Crystals that contain zinc and their calculated density of states near the Fermi level, mean nearest-neighbour distance and band gap

We list below the density of states near the Fermi level, mean nearest-neighbour distance and band gap of 16 crystals that contain zinc. None of these numbers is measured: all come from PBE calculations run in GPAW.

| crystal | structure | DOS within 0.2 eV of the Fermi level (states/eV per atom) | mean nearest-neighbour distance (Å) | band gap (eV) |
|---|---|---|---|---|
| Na2NbZnO4 | P-6m2 | 0.1 | 2.0337 | 0.000 |
| Zn5Ge | R32 | 0.2 | 2.6223 | 0.000 |
| Zn2CdAsP | P4mm | 0.2 | 2.5362 | 0.000 |
| Zn7Cu3 | C2 | 0.2 | 2.6155 | 0.000 |
| Mg4ZnPd | C2/m | 0.3 | 2.7695 | 0.000 |
| MgZn | P4/mmm | 0.3 | 2.8603 | 0.000 |
| LuMgZn2 | Heusler | 0.3 | 2.9168 | 0.000 |
| LiZnAl | P4mm | 0.4 | 2.7651 | 0.000 |
| Zn2CdNi | P4/mmm | 0.4 | 2.6088 | 0.000 |
| MgZn4GaOs2 | R-3m | 0.4 | 2.6468 | 0.000 |
| ZnAl2GeC | P3m1 | 0.4 | 2.2891 | 0.000 |
| Na2MnZnO4 | P-6m2 | 0.5 | 1.9679 | 0.000 |
| LiZnFe2As2 | P4mm | 0.6 | 2.4258 | 0.000 |
| ZnCuPb2O6 | R3 | 0.6 | 2.0825 | 0.000 |
| Sc2ZnPb | P4/mmm | 0.7 | 2.9930 | 0.000 |
| SrZn2 | cubic Laves | 0.7 | 3.0703 | 0.000 |

The mean nearest-neighbour distance ranges from 1.9679 Å for Na2MnZnO4 up to 3.0703 Å for SrZn2. We find no clear connection between the density of states near the Fermi level and the mean nearest-neighbour distance of these crystals. Measured band gaps are usually larger than those calculated with PBE.